# Density and effective electron mass for crystals that contain cadmium

Below are 8 crystals that contain cadmium with their density and effective electron mass. Each value was computed in the unnamed code at the r2SCAN level.

```
crystal	density (g/cm³)	electron mass (mₑ)
Mg3Cd2Te3Se2 (Cm)	4.44	0.18
Mg2CdHg3S6 (Cm)	5.34	0.12
Zn3CdO4 (P-43m)	6.04	0.13
Cd2SiSnP4 (I-4)	4.41	0.14
MgCdO2 (R-3m)	6.27	0.25
CdPbSeS (Pmm2)	5.58	0.45
CaCdPF (P4/nmm)	4.56	0.26
AlCd2AgTe4 (Amm2)	5.47	0.11
```

The effective electron mass spans from 0.11 mₑ for AlCd2AgTe4 to 0.45 mₑ for CdPbSeS. The effective electron mass and the density show no clear relation in this table.